## Calculated net spin moment per atom, mean nearest-neighbour distance and density of states near the Fermi level for sheets that contain iron

In this example, VASP and rev-vdW-DF2 were used to calculate the net spin moment per atom, mean nearest-neighbour distance and density of states near the Fermi level for 13 sheets that contain iron, and the results are collected in the table below.

```
crystal	form	net moment per atom (μB)	mean nearest-neighbour distance (Å)	DOS within 0.2 eV of the Fermi level (states/eV per atom)
FeBr2	parallel, Br over Br	1.33	2.6014	0.9
FeCl2	2 layers	1.33	2.4494	0.8
FeI2	2 layers	1.33	2.8033	1.1
Fe2AsCl	single layer	1.17	2.4239	0.5
Fe2AsI	4 layers	1.15	2.4804	0.6
Fe2PBr	2 layers	1.14	2.3485	0.7
Fe2PCl	3 layers	1.07	2.3169	0.7
MnFeTe2	2 layers	0.95	2.5721	0.6
Fe2TeSe	2 layers	0.89	2.4317	0.7
FeCuI4	2 layers	0.76	2.7310	1.0
LiFeI4	2 layers	0.73	2.7697	0.9
FeC2S2N2	single layer	0.57	1.4244	0.4
FeBiSbTe4	2 layers	0.55	2.9306	0.8
```

Next, look at net spin moment per atom against density of states near the Fermi level. Here the values do not follow any clear pattern. On average, the net spin moment per atom is 0.80 μB for the 3 crystals that contain tellurium and 1.06 μB for the remaining ones.